### Calculated band gap, formation energy, volume per atom and effective hole mass for crystals that contain boron

The band gap, formation energy, volume per atom and effective hole mass of 15 crystals that contain boron were calculated with r2SCAN, using VASP, and are given in the table.

| crystal | structure | band gap (eV) | formation energy (eV/atom) | volume per atom (Å³) | hole mass (mₑ) |
|---|---|---|---|---|---|
| InB3N4 | P-43m | 3.865 | −0.3048 | 8.070 | 0.91 |
| Ga3B2N5 | I-4m2 | 3.360 | −0.6151 | 9.001 | 0.51 |
| Ga5BN6 | R3 | 2.768 | −0.6574 | 10.349 | 0.59 |
| Sc3Al3B2N8 | Pm | 2.400 | −1.3454 | 10.752 | 1.39 |
| Al3In2B3N8 | Pm | 2.382 | −0.8070 | 9.693 | 0.62 |
| B3PN2 | I-4m2 | 1.636 | −0.5872 | 7.667 | 0.28 |
| Al5B2P7 | R3m | 1.434 | −0.4416 | 18.017 | 0.36 |
| Al3B2P5 | R3m | 1.218 | −0.3559 | 16.946 | 0.35 |
| Ga2BP3 | Imm2 | 1.046 | −0.3741 | 17.038 | 0.24 |
| InCu2BSe4 | I-4 | 0.973 | −0.3495 | 20.600 | 0.32 |
| Ga2BP3 | I-4m2 | 0.913 | −0.3065 | 17.144 | 0.24 |
| Sc3BN4 | P2_1/m | 0.898 | −1.6042 | 11.479 | 0.79 |
| GaB2As2P | P3m1 | 0.875 | −0.1417 | 15.805 | 0.24 |
| GaBP2 | P-4m2 | 0.689 | −0.2719 | 15.650 | 0.24 |
| Al2GaB3As6 | P3m1 | 0.408 | −0.0928 | 18.165 | 0.26 |

On the whole, effective hole mass follows band gap: the larger the band gap, the larger the effective hole mass, with exceptions. Compare B3PN2 and Sc3BN4. B3PN2 has a larger band gap (1.636 eV vs 0.898 eV), but its effective hole mass is smaller: 0.28 mₑ vs 0.79 mₑ.